**Films that contain magnesium: mean nearest-neighbour distance and surface energy**

Below are 17 films that contain magnesium with their mean nearest-neighbour distance and surface energy. All values are calculated: PET-OMAD-S, run in UPET 0.3.1.

| crystal | crystal structure | film | mean nearest-neighbour distance (Å) | surface energy (J/m²) |
|---|---|---|---|---|
| Mg2Sc(10-10) | P6_3/mmc | 11.1 Å | 3.137 | 0.85 |
| YMgGa(10-10) | P-62m | 18.5 Å | 2.847 | 1.28 |
| MgAg3(100) | I4/mmm | 8.1 Å | 2.832 | 1.13 |
| MgTe(110) | rock salt | 12.5 Å | 2.826 | 0.54 |
| MgAu(110) | CsCl type | 16.1 Å | 2.795 | 0.88 |
| Mg3Au(0001) | P6_3/mmc | 17.2 Å | 2.734 | 0.88 |
| MgCuSn(110) | half-Heusler | 10.9 Å | 2.615 | 0.95 |
| MgSnAs2(11-20) | R3m | 4.3 Å | 2.542 | 0.47 |
| Mg3Se2S(11-20) | P3m1 | 6.2 Å | 2.453 | 0.54 |
| Mg2Hg2SeS3(11-20) | R3m | 8.4 Å | 2.440 | 0.36 |
| MgZnSe2(11-20) | P3m1 | 8.2 Å | 2.431 | 0.37 |
| MgCdS2(11-20) | P3m1 | 8.2 Å | 2.419 | 0.47 |
| MgCdO2(110) | P4/mmm | 9.2 Å | 2.177 | 0.57 |
| Mg2ZnO3(100) | C2/m | 12.8 Å | 2.106 | 0.84 |
| MgO(001) | rock salt | 12.6 Å | 2.104 | 0.96 |
| MgZnO2(11-20) | R3m | 8.2 Å | 1.918 | 1.24 |
| MgTi2O5(001) | Cmcm | 5.1 Å | 1.808 | 1.36 |

The surface energy is highest for MgTi2O5(001), with 1.36 J/m², and lowest for Mg2Hg2SeS3(11-20), with 0.36 J/m². In this table the mean nearest-neighbour distance does not follow the surface energy in any clear way. For Mg2Sc(10-10) and Mg2ZnO3(100) the surface energy is almost equal (0.85 J/m², 0.84 J/m²). Their mean nearest-neighbour distances differ clearly, 3.137 Å and 2.106 Å.